The minimum direct gaps given below for 9 crystals that contain rubidium come from calculations with PW91 in GPAW 26.7.0. Each structure was first relaxed with PBEsol, and these calculations started from the result. The column of mean atomic masses is derived from the formulas, not from the calculations.

| crystal | minimum direct gap (eV) | mean atomic mass (u) |
|---|---|---|
| RbAlO2 (Fd-3m) | 3.53 | 36.11 |
| CsRbPbCl6 (F-43m) | 1.32 | 70.92 |
| Rb2MgC2O6 (R-3m) | 4.25 | 28.66 |
| CsRbZrCl6 (F-43m) | 3.65 | 58.03 |
| CsRbTiCl6 (F-43m) | 2.24 | 53.22 |
| RbBe2BO3F2 (R32) | 6.25 | 22.26 |
| RbLiMgF4 (P4/mmm) | 5.63 | 27.53 |
| RbMgF3 (cubic perovskite) | 7.38 | 33.35 |
| CsRbSnCl6 (F-43m) | 2.59 | 61.09 |

Across the table, the minimum direct gap ranges from 1.32 eV for CsRbPbCl6 to 7.38 eV for RbMgF3. On the whole, crystals with a larger minimum direct gap tend to have a lower mean atomic mass, although the trend is not without exceptions. RbMgF3 and RbLiMgF4 go against this tendency: with a minimum direct gap of 7.38 eV, RbMgF3 exceeds RbLiMgF4 (5.63 eV) in this respect, yet its mean atomic mass, 33.35 u, is higher than that of RbLiMgF4, 27.53 u. Averaged over the 3 crystals that contain fluorine, the minimum direct gap is 6.42 eV, whereas the remaining crystals average 2.93 eV.